The mean nearest-neighbour distance and formation energy shown here for 19 crystals of two elements were not measured but calculated, with LDA as implemented in SIESTA 5.4.2.

| crystal | mean nearest-neighbour distance (Å) | formation energy (eV/atom) |
|---|---|---|
| Mg3Zn (P6_3/mmc) | 2.89 | -0.030 |
| NbBi (I4_1md) | 2.85 | 0.283 |
| MgAg (P3m1) | 2.84 | -0.078 |
| InAu (Pm) | 2.78 | -0.124 |
| LiBi (NiAs type) | 2.76 | -0.235 |
| Nb3W (P2/m) | 2.76 | -0.030 |
| AgPd (Pmmn) | 2.72 | -0.015 |
| RhIr (R-3m) | 2.67 | -0.023 |
| NbCu (CsCl type) | 2.65 | 0.197 |
| ZnSe (NiAs type) | 2.61 | -0.423 |
| CoPt (CsCl type) | 2.55 | 0.131 |
| WSi (Cmmm) | 2.53 | 0.125 |
| CoSb2 (P2_1/c) | 2.50 | -0.151 |
| Al3Co2 (P-3m1) | 2.38 | -0.493 |
| GaS (R3m) | 2.33 | -0.780 |
| CoSi2 (I4/mmm) | 2.31 | -0.238 |
| Ir3O8 (Cmmm) | 1.88 | -0.876 |
| ReO3 (P6_322) | 1.88 | -2.102 |
| Li2O (rutile) | 1.87 | -2.052 |

- In most cases, a higher formation energy was accompanied by a larger mean nearest-neighbour distance.
- An exception to this tendency was CoPt: its formation energy was higher than that of InAu (0.131 eV/atom against -0.124 eV/atom), yet its mean nearest-neighbour distance was smaller (2.55 Å against 2.78 Å).
- Averaged over the 3 crystals that contain oxygen, the formation energy was -1.677 eV/atom, compared with -0.118 eV/atom for the remaining crystals.